# Worked example: maximum atomic spin moment and density of states near the Fermi level for crystals that contain selenium

The maximum atomic spin moment and density of states near the Fermi level of 8 crystals that contain selenium are given below. These values come from calculations with r2SCAN in VASP. The crystal structures were relaxed beforehand with rVV10. Calculations of this kind do not tell us whether all of these crystals can be made. Some of them exist only on paper.

\begin{tabular}{lrrr}
\hline
crystal & structure & max. spin moment of an atom (μB) & DOS within 0.2 eV of the Fermi level (states/eV per atom) \\
\hline
NbFeTe2Se2 & P-6m2 & 3.003 & 0.642 \\
CrSe2 & P-3m1 & 2.916 & 0.502 \\
NbFeSe2S2 & P-6m2 & 2.468 & 0.619 \\
Zr2MoSe6 & C2/m & 1.845 & 0.358 \\
MoSn2Se6 & C2/m & 1.510 & 0.352 \\
VPtSe2S2 & C2/m & 1.483 & 0.414 \\
VSe2 & P-3m1 & 1.368 & 0.490 \\
ReWTe2Se2 & P3m1 & 1.031 & 0.312 \\
\hline
\end{tabular}

The maximum atomic spin moment ranges from 1.031 μB for ReWTe2Se2 to 3.003 μB for NbFeTe2Se2. So NbFeTe2Se2 has the largest value, and ReWTe2Se2 has the smallest. Next we compare the density of states near the Fermi level with the maximum atomic spin moment. Crystals with a higher density of states near the Fermi level mostly have a larger maximum atomic spin moment as well. An exception to the trend: VSe2 has a higher density of states near the Fermi level than Zr2MoSe6 (0.490 states/eV per atom against 0.358 states/eV per atom), but a smaller maximum atomic spin moment (1.368 μB against 1.845 μB).